**Crystals that contain copper: calculated Fermi velocity and density of states near the Fermi level**

Here we compare 12 crystals that contain copper in terms of their Fermi velocity and density of states near the Fermi level. The values were computed with MS2, using GPAW. All structures were first relaxed with PBE and then used as they were. The mean atomic mass is included for reference. It comes from the formula, not from the calculations.

| crystal | mean Fermi velocity (×10⁵ m/s) | mean atomic mass (u) | DOS within 0.2 eV of the Fermi level (states/eV per atom) |
|---|---|---|---|
| CuO (rock salt) | 4.6 | 40 | 0.75 |
| Cu3Ru (Pmmm) | 4.1 | 73 | 0.69 |
| CuO (P4_2/mmc) | 3.1 | 40 | 0.54 |
| Cu2PBr (R3m) | 4.5 | 59 | 0.46 |
| In2CuAu (P-3m1) | 9.7 | 123 | 0.45 |
| CuAuSb2 (P-3m1) | 8.0 | 126 | 0.43 |
| In2Cu (CdI2 type) | 11.3 | 98 | 0.34 |
| Al2CoCu (P4/mmm) | 6.7 | 44 | 0.32 |
| Ga2Cu (CdI2 type) | 10.8 | 68 | 0.28 |
| Al2CuIr (P4/mmm) | 7.2 | 77 | 0.27 |
| Al2Cu (CdI2 type) | 9.5 | 39 | 0.27 |
| Zn2CuAg (P4/mmm) | 12.0 | 76 | 0.25 |

There is a general tendency for the Fermi velocity to be lower where the density of states near the Fermi level is higher. One exception is In2Cu: its density of states near the Fermi level of 0.34 states/eV per atom is higher than that of Al2CuIr (0.27 states/eV per atom), but its Fermi velocity, 11.3 ×10⁵ m/s, is higher than the 7.2 ×10⁵ m/s of Al2CuIr. The pair of In2CuAu and Al2CoCu also runs against the trend. The density of states near the Fermi level of In2CuAu is higher, at 0.45 states/eV per atom compared with 0.32 states/eV per atom for Al2CoCu, but its Fermi velocity of 9.7 ×10⁵ m/s is higher than the 6.7 ×10⁵ m/s found for Al2CoCu. In the series Al2Cu 9.5 ×10⁵ m/s, Ga2Cu 10.8 ×10⁵ m/s, In2Cu 11.3 ×10⁵ m/s, only one element changes, moving down a group of the periodic table, and the Fermi velocity rises at every step.